**Crystals that contain oxygen: band gaps**

The following table presents calculated values of the band gaps for 8 crystals that contain oxygen. The calculations were performed in FLEUR with LDA (VWN). Prior to these calculations, the crystal structures were relaxed with r2SCAN. The mean atomic mass listed in the table is not a result of the calculations but follows directly from the chemical formula. It is generally the case that LDA (VWN) yields band gaps smaller than those obtained by measurement.

```
crystal	structure	mean atomic mass (u)	band gap (eV)
BeO	wurtzite	12.51	7.633
BaZr2PbO6	I-42m	62.30	3.232
CaMgSn2O6	R3	39.78	2.726
Sr2I2O	Cmmm	89.01	2.310
InGaZnO4	R3m	44.85	1.189
CaZn2O3	P3m1	36.47	1.173
SrRuO3	I4/mcm	47.34	0.000
BaMoO3	cubic perovskite	56.26	0.000
```

The band gap does not appear to follow the mean atomic mass in any consistent way across this set of crystals.